# Values of maximum zone-centre phonon frequency without LO shift and formation energy calculated for crystals that contain zirconium

We calculated the maximum zone-centre phonon frequency without LO shift and formation energy of 10 crystals that contain zirconium with PET-OMat-S in UPET and list the results below.

```
crystal	structure	max. phonon at Γ, no LO shift (cm⁻¹)	formation energy (eV/atom)
Zr2NbCN2	P-3m1	583.72	-1.2535
ZrTaNbN3	Imm2	560.44	-1.2413
ZrNb2Cr2N5	Imm2	567.81	-0.9018
Zr2TaMoC4	C2/m	686.51	-0.6549
Zr2NiPt	P4/mmm	214.78	-0.6450
ZrHfSi3	Cc	370.56	-0.5736
ZrTi2Si2Ge	Cmmm	354.90	-0.5072
ZrTa2Co8Ir	Cm	265.77	-0.2704
ZrCo6Pt4Si2	P-6m2	317.28	-0.2666
ZrCu	CsCl type	156.11	-0.1196
```

Ordered by formation energy, the crystals fall roughly into the reverse order of maximum zone-centre phonon frequency without LO shift. Compared with ZrTaNbN3, Zr2TaMoC4 has a higher formation energy (−0.6549 eV/atom against −1.2413 eV/atom) but a higher maximum zone-centre phonon frequency without LO shift (686.51 cm⁻¹ against 560.44 cm⁻¹), contrary to the trend. The formation energy ranges from −1.2535 eV/atom for Zr2NbCN2 to −0.1196 eV/atom for ZrCu. Zr2TaMoC4 and Zr2NiPt are almost alike in formation energy, at −0.6549 eV/atom and −0.6450 eV/atom, while their values of maximum zone-centre phonon frequency without LO shift, 686.51 cm⁻¹ and 214.78 cm⁻¹, are well apart.